Calculated minimum direct gap, ionisation energy and electron affinity for films with (11-20) faces

The table lists 11 films with (11-20) faces together with their minimum direct gap, ionisation energy and electron affinity, as calculated with LDA in the unnamed code.

```
crystal	crystal structure	film	minimum direct gap (eV)	ionisation energy (eV)	electron affinity (eV)
MgSnTeS(11-20)	R3m	18.3 Å	0.52	4.42	4.0
Al2Ga2As3P(11-20)	R3m	5.9 Å	0.35	5.45	5.3
NaNbO3(11-20)	R3c	10.8 Å	2.66	6.86	4.2
SiGe3(11-20)	R3m	11.8 Å, H-capped	0.82	4.46	3.6
SiGe(11-20)	P3m1	8.0 Å, H-capped	1.08	4.66	3.6
AlInP2(11-20)	R3m	6.0 Å	0.58	5.65	5.1
Zn2AsBr(11-20)	R3m	8.1 Å	1.14	5.47	4.3
In2S3(11-20)	R-3	9.7 Å	1.14	6.70	5.6
NaYAsBr(11-20)	R3m	12.4 Å	1.52	4.42	2.9
InGaZnO4(11-20)	R3m	8.2 Å	1.61	6.32	4.9
Si2Ge3Sn(11-20)	P3m1	8.0 Å, H-capped	1.09	4.64	3.5
```

In2S3(11-20) comes out on top for electron affinity with 5.6 eV, while NaYAsBr(11-20) sits at the bottom with 2.9 eV. As a rough rule here, the higher the ionisation energy, the larger the electron affinity.

Compare NaNbO3(11-20) with Al2Ga2As3P(11-20). The ionisation energy is higher for NaNbO3(11-20) (6.86 eV against 5.45 eV), but the electron affinity of NaNbO3(11-20) is smaller (4.2 eV against 5.3 eV). Averaged over the 3 crystals that contain indium, the electron affinity is 5.2 eV. The other crystals average 3.9 eV.